**On the formation energy and volume per atom of crystals of space group I4_1/a**

For 7 crystals of space group I4_1/a we list here the formation energy and volume per atom, which were obtained from calculations with SevenNet-l3i5, carried out in SevenNet 0.13.0. The mean atomic mass is listed alongside the calculated values, although it follows simply from the composition given by the formula.

| crystal | mean atomic mass (u) | formation energy (eV/atom) | volume per atom (Å³) |
|---|---|---|---|
| HfTiO4 | 48.39 | −3.27 | 10.786 |
| TiSnO4 | 38.43 | −2.20 | 11.091 |
| ZrHfO4 | 55.62 | −3.40 | 11.516 |
| CaSO4 | 22.69 | −2.14 | 11.754 |
| YNbO4 | 40.97 | −3.09 | 12.859 |
| CaSeO4 | 30.51 | −1.63 | 13.021 |
| AgReO4 | 59.68 | −1.25 | 15.149 |

The volume per atom and the formation energy tend to go together: where the volume per atom is larger, the formation energy is mostly higher as well. Compare ZrHfO4 and HfTiO4. Although the volume per atom of ZrHfO4 is larger (11.516 Å³ against 10.786 Å³), its formation energy (−3.40 eV/atom) is lower than the −3.27 eV/atom of HfTiO4.